### The defect formation energy, outward shift of the neighbours and maximum shift of a host atom of point defects in crystals that contain hafnium

For 17 point defects in crystals that contain hafnium, the defect formation energy, outward shift of the neighbours and maximum shift of a host atom were calculated with MACE-MPA-0+D3(BJ) in MACE, and the results are collected in the following table.

| crystal | crystal structure | defect | defect formation energy (eV) | mean outward shift of neighbours (Å) | max. shift of a host atom (Å) |
|---|---|---|---|---|---|
| HfSiSn2O8 | Cmm2 | O vacancy (site 4 of 4), cell of 23 atoms | 4.53 | 0.3 | 0.56 |
| Hf3TiO8 | I-42m | Hf vacancy (4-fold site), cell of 23 atoms | 16.60 | 0.2 | 0.34 |
| Hf2Se3S | P3m1 | Se vacancy (site 1 of 6), cell of 35 atoms | 3.19 | 0.3 | 0.33 |
| ZrHfO4 | Pban | Zr vacancy, cell of 23 atoms | 16.06 | 0.3 | 0.31 |
| HfTiS4 | Pc | S vacancy (site 4 of 4), cell of 23 atoms | 2.21 | 0.1 | 0.29 |
| ZrHfTi2O8 | P2 | O vacancy (site 1 of 4), cell of 23 atoms | 5.65 | 0.1 | 0.24 |
| ZrHfTeO3 | – | O vacancy (site 3 of 3), sheet, cell of 23 atoms | 7.10 | 0.2 | 0.24 |
| ZrHfGe2O8 | I-4 | Hf-on-Ge antisite (site 2 of 2), cell of 24 atoms | -4.92 | 0.2 | 0.19 |
| HfGeO4 | I4_1/a | Ge-on-Hf antisite, cell of 24 atoms | 8.10 | 0.0 | 0.18 |
| ZrHf3Te2Se6 | Pm | Se vacancy (site 1 of 6), cell of 23 atoms | 3.44 | 0.1 | 0.17 |
| ZrHf2TiS8 | P2/m | S vacancy (next to 2 Hf and 1 Ti), cell of 23 atoms | 3.29 | 0.1 | 0.17 |
| Hf4TeSe7 | Pm | Se vacancy (site 6 of 7), cell of 23 atoms | 3.39 | 0.1 | 0.14 |
| HfSeS | P3m1 | Se vacancy (site 2 of 3), cell of 35 atoms | 3.25 | 0.1 | 0.14 |
| Hf3SnO8 | P3m1 | Sn-on-Hf antisite (site 3 of 3), cell of 36 atoms | 6.28 | 0.0 | 0.09 |
| HfTiO4 | P2_1 | Hf-on-Ti antisite, cell of 24 atoms | -1.82 | 0.1 | 0.09 |
| HfPtSi | half-Heusler | Si vacancy, cell of 23 atoms | 3.36 | 0.0 | 0.04 |
| ZrHf3O8 | I-42m | Zr-on-Hf antisite (site 1 of 2), cell of 24 atoms | 0.63 | 0.0 | 0.03 |

- The largest maximum shift of a host atom in the table is found for the O vacancy in HfSiSn2O8 (0.56 Å), and the smallest maximum shift of a host atom for the Zr-on-Hf antisite in ZrHf3O8 (0.03 Å).
- Crystals with a larger maximum shift of a host atom tend to have a larger outward shift of the neighbours as well.
- The tendency does not hold for the Ge-on-Hf antisite in HfGeO4 and the Hf-on-Ti antisite in HfTiO4. Here the Ge-on-Hf antisite in HfGeO4 has the larger maximum shift of a host atom (0.18 Å, against 0.09 Å for the Hf-on-Ti antisite in HfTiO4), but its outward shift of the neighbours, 0.0 Å, is smaller than the 0.1 Å found for the Hf-on-Ti antisite in HfTiO4.
- A further exception is provided by the S vacancy in HfTiS4 and the Hf-on-Ge antisite in ZrHfGe2O8. The larger maximum shift of a host atom is found for the S vacancy in HfTiS4 (0.29 Å against 0.19 Å), yet its outward shift of the neighbours of 0.1 Å is smaller than the 0.2 Å obtained for the Hf-on-Ge antisite in ZrHfGe2O8.